### Crystals that contain indium: density and volume per atom

The table lists the density and volume per atom of 10 crystals that contain indium, calculated with PBE in Quantum ESPRESSO. Unlike the other columns, the mean atomic mass comes from the formula alone, not from the calculations.

| crystal | mean atomic mass (u) | density (g/cm³) | volume per atom (Å³) |
|---|---|---|---|
| In2SiGeO7 (Imma) | 40.21 | 6.4 | 10.4 |
| YGaInN3 (I4mm) | 52.58 | 6.8 | 12.8 |
| In2CO (P4/mmm) | 64.41 | 7.8 | 13.8 |
| GaInS3 (R3c) | 56.14 | 4.5 | 20.8 |
| AlGa2InP4 (I-42m) | 50.64 | 3.8 | 22.2 |
| In5B2As3P4 (R3m) | 67.46 | 4.8 | 23.4 |
| Ga4In2As5P (Pm) | 76.18 | 5.0 | 25.1 |
| AlInSbP (R3m) | 73.63 | 4.4 | 28.0 |
| AlInTe2 (R-3m) | 99.25 | 5.7 | 29.1 |
| GaInSb2 (Ima2) | 107.02 | 5.3 | 33.3 |

When we move to crystals whose mean atomic mass is higher, the volume per atom mostly becomes larger too. The tendency does not hold for In2CO and AlGa2InP4. Although In2CO has a higher mean atomic mass (64.41 u against 50.64 u), its volume per atom is smaller than that of AlGa2InP4 (13.8 Å³ against 22.2 Å³).

Some of these crystals exist only on paper, and calculations like these cannot show whether all of them can be made.